**Table of crystals that contain magnesium with their elastic constant C44 and minimum optical phonon frequency**

Here are 15 crystals that contain magnesium with their elastic constant C44 and minimum optical phonon frequency. The values come from vdW-DF-cx calculations run in SIESTA.

```
crystal        structure  C44 (GPa)  min. optical phonon at Γ (cm⁻¹)
LiMgPtSn           F-43m       69.8                              119
LiMgPdSn           F-43m       64.0                              125
LiMgAuSn           F-43m       42.0                              104
Mg2Sn       antifluorite       32.2                              182
Mg2Pb       antifluorite       28.9                              183
MgZn4Se2S3           R3m       17.5                               26
MgZnSe2             P3m1       13.1                               56
MgHgS2               R3m       11.7                               46
SrMgGe      half-Heusler       11.2                              165
Na2MgHg         P6_3/mmc        8.7                               16
Mg2PCl               R3m        8.7                               55
Mg2PBr               R3m        6.4                               53
LiMgAl      half-Heusler        5.1                              198
Mg2PI                R3m        3.3                               43
BaMgGe      half-Heusler        3.2                              152
```

Comparing the elastic constant C44 with the minimum optical phonon frequency across the table, there is no clear pattern. Taking the 3 crystals that contain phosphorus as one group, their mean minimum optical phonon frequency is 50 cm⁻¹, while the other crystals average 114 cm⁻¹.

The series Mg2PCl 55 cm⁻¹, Mg2PBr 53 cm⁻¹, Mg2PI 43 cm⁻¹ swaps one element for the next one down its group, and each swap lowers the minimum optical phonon frequency. At the top end for minimum optical phonon frequency is LiMgAl with 198 cm⁻¹. At the bottom is Na2MgHg with 16 cm⁻¹.